## Calculated shear modulus and elastic constant C33 of crystals that contain boron

The table holds calculated shear modulus and elastic constant C33 for 9 crystals that contain boron. The method was PBEsol, and the program was GPAW 26.7.0. Unlike the other values, the mean atomic mass follows directly from the formula.

| crystal | shear modulus (GPa) | mean atomic mass (u) | C33 (GPa) |
|---|---|---|---|
| MgB2 (P6/mmm) | 126.0 | 15 | 272.08 |
| AlBO3 (R-3c) | 141.7 | 17 | 325.77 |
| TiVB2 (P4/mmm) | 120.0 | 30 | 505.89 |
| Ti2AlB (P6_3/mmc) | 75.2 | 33 | 226.90 |
| NbMoB4 (P6/mmm) | 193.5 | 39 | 458.72 |
| MoB2 (P6/mmm) | 171.4 | 39 | 414.31 |
| AlBAs2 (P-4m2) | 61.5 | 47 | 188.94 |
| LuYCo6B4 (P6/mmm) | 135.6 | 55 | 338.58 |
| Ga5BAs6 (P3m1) | 43.7 | 67 | 163.02 |

Of all the crystals, TiVB2 has the highest elastic constant C33. It is 505.89 GPa. At the other end stands Ga5BAs6, with 163.02 GPa. Crystals with a higher elastic constant C33 mostly have a higher shear modulus as well. The trend fails for TiVB2 and AlBO3. Their elastic constant C33 values are 505.89 GPa and 325.77 GPa. Their shear modulus values are 120.0 GPa and 141.7 GPa. The shear modulus of TiVB2 is lower, although its elastic constant C33 is higher. Now group the crystals. Those that contain aluminium number 3. Their elastic constant C33 averages 247.20 GPa, against 358.77 GPa for the others.